# The elastic constant C13, transverse speed of sound and Young's modulus of crystals of three elements

For 9 crystals of three elements I calculated the elastic constant C13, transverse speed of sound and Young's modulus with SevenNet-l3i5, running the calculations in SevenNet 0.13.0. The results are in the table that follows.

<table>
<tr><th>crystal</th><th>structure</th><th>C13 (GPa)</th><th>transverse speed of sound (km/s)</th><th>Young's modulus (GPa)</th></tr>
<tr><td>ZrSnO3</td><td>R3m</td><td>67.36</td><td>2.7</td><td>107.2</td></tr>
<tr><td>Al2Co9Ge</td><td>P-3m1</td><td>78.56</td><td>2.5</td><td>131.3</td></tr>
<tr><td>AlInO3</td><td>R-3c</td><td>69.58</td><td>3.1</td><td>163.3</td></tr>
<tr><td>LuGaO3</td><td>P6_3cm</td><td>137.24</td><td>3.1</td><td>204.8</td></tr>
<tr><td>Li8GeO6</td><td>R-3</td><td>50.18</td><td>4.4</td><td>142.4</td></tr>
<tr><td>Al3GaS6</td><td>R-3</td><td>31.73</td><td>3.3</td><td>88.2</td></tr>
<tr><td>Hf4TiC5</td><td>R-3m</td><td>135.27</td><td>3.9</td><td>422.4</td></tr>
<tr><td>Mn6GeSn</td><td>P4/mmm</td><td>78.94</td><td>2.7</td><td>149.2</td></tr>
<tr><td>InAg3Au</td><td>R3m</td><td>65.54</td><td>0.8</td><td>22.1</td></tr>
</table>

I find the highest elastic constant C13 for LuGaO3, 137.24 GPa, and the lowest for Al3GaS6, 31.73 GPa. Crystals with a higher Young's modulus mostly have a higher elastic constant C13 as well. Compare Li8GeO6 with ZrSnO3. Although Li8GeO6 has the higher Young's modulus, 142.4 GPa against 107.2 GPa, its elastic constant C13 of 50.18 GPa is lower than that of ZrSnO3, 67.36 GPa.